## Calculated maximum atomic spin moment and distance to the site's neighbours for point defects in crystals that contain oxygen

This section reports calculated values of the maximum atomic spin moment and distance to the site's neighbours for 9 point defects in crystals that contain oxygen. All calculations were carried out in the unnamed code at the PBEsol level.

```
crystal	crystal structure	defect	max. spin moment of an atom (μB)	mean distance to neighbours (Å)
Si2SnO6	C2	Al-doped, cell of 36 atoms	0.1	1.752
SiGeO4	P2_1	P-doped, cell of 24 atoms	0.4	2.246
MgGeO3	R-3	P-doped, cell of 40 atoms	0.4	2.302
TiO2	P4_2/mnm	Rh-doped, cell of 48 atoms	0.5	1.977
LaScO3	Pnma	25% Ti	0.5	2.032
LaFeO3	Pnma	N-doped, cell of 40 atoms	2.5	1.832
HfO2	P4_2/nmc	25% Fe	3.0	1.798
Cu2O	Pn-3m	Mn-doped, cell of 24 atoms	3.2	1.873
BiFeO3	R3c	Na-doped, cell of 40 atoms	3.5	2.218
```

No clear relation between distance to the site's neighbours and maximum atomic spin moment can be seen in this table. The maximum atomic spin moment ranges from 0.1 μB for Al-doped Si2SnO6 to 3.5 μB for Na-doped BiFeO3.